For 11 sheets that contain titanium, the work function, energy above the bulk and density of states near the Fermi level were calculated with rVV10, using the unnamed plane-wave code, and are given below.

| crystal | form | work function (eV) | energy above the bulk (J/m²) | DOS within 0.2 eV of the Fermi level (states/eV per atom) |
|---|---|---|---|---|
| TiSnSe4 | 2 layers | 5.9 | 0.4 | 0.255 |
| HfTiSe4 | 3 layers | 5.5 | 0.4 | 0.194 |
| HfTi2Se6 | 2 layers | 5.4 | 0.4 | 0.272 |
| TiClO | 2 layers | 5.3 | 0.3 | 0.554 |
| Ti2TaSe6 | single layer | 5.1 | 0.4 | 0.491 |
| Zr2TiTe6 | 2 layers | 5.0 | 0.5 | 0.353 |
| Zr2TiWTe8 | 2 layers | 4.9 | 0.5 | 0.624 |
| Ti2Te2C | single layer | 4.7 | 0.5 | 1.041 |
| TiVP2Te6 | single layer | 4.6 | 0.4 | 0.617 |
| TiNbSe | 2 layers | 4.5 | 0.6 | 0.662 |
| Ti2PbBiO6 | single layer | 2.4 | 0.6 | 0.688 |

Where the density of states near the Fermi level was higher, the work function was usually smaller. TiClO and Zr2TiTe6 went against this. With a density of states near the Fermi level of 0.554 states/eV per atom, TiClO exceeded Zr2TiTe6, at 0.353 states/eV per atom, yet the work function of TiClO was 5.3 eV and thus larger than the 5.0 eV of Zr2TiTe6. In the comparison of Ti2Te2C with TiNbSe, the tendency was broken as well. The density of states near the Fermi level of Ti2Te2C was higher than that of TiNbSe (1.041 states/eV per atom against 0.662 states/eV per atom), but its work function was larger (4.7 eV against 4.5 eV).